Crystals of space group C2/m: minimum optical phonon frequency, volume per atom and shear modulus

All values in this table were calculated with PET-OMat-S, using UPET 0.3.1. It covers the minimum optical phonon frequency, volume per atom and shear modulus of 11 crystals of space group C2/m.

\begin{tabular}{lrrr}
\hline
crystal & min. optical phonon at Γ (cm⁻¹) & volume per atom (Å³) & shear modulus (GPa) \\
\hline
TiV2WO8 & 38.75 & 11.15 & 91.2 \\
KLaAl8 & 77.57 & 22.17 & 26.8 \\
Ga2Pd3Sb2 & 53.87 & 20.29 & 25.1 \\
Co2PdPtO4 & 116.43 & 10.49 & 93.5 \\
MgNiPd2O4 & 102.74 & 11.55 & 65.4 \\
Mg4ZnPd & 49.78 & 18.64 & 25.2 \\
Ti5Al3N8 & 194.73 & 9.24 & 164.5 \\
ZrTa2CrW2 & 85.68 & 17.47 & 71.5 \\
Ru3OsSb8 & 66.49 & 21.89 & 71.0 \\
Zr4ZnPt & 46.19 & 20.29 & 40.8 \\
MnFe6 & 164.99 & 11.30 & 81.7 \\
\hline
\end{tabular}

Of all entries, KLaAl8 had the largest volume per atom (22.17 Å³) and Ti5Al3N8 the smallest (9.24 Å³). In most cases, the crystals with the larger volume per atom showed the lower shear modulus.

The trend did not hold for Ru3OsSb8 compared with Mg4ZnPd. Although Ru3OsSb8 had the larger volume per atom (21.89 Å³ versus 18.64 Å³), its shear modulus (71.0 GPa) was higher than that of Mg4ZnPd (25.2 GPa). The tendency likewise did not hold for KLaAl8 and Ga2Pd3Sb2. The volume per atom of KLaAl8 was larger at 22.17 Å³, compared with 20.29 Å³ for Ga2Pd3Sb2, while its shear modulus was higher, at 26.8 GPa compared with 25.1 GPa. The mean volume per atom was 11.06 Å³ among the 3 crystals that contain oxygen and 17.66 Å³ among the rest.

Calculations of this kind did not show whether all of these crystals could be synthesised, and some were known only as hypothetical structures.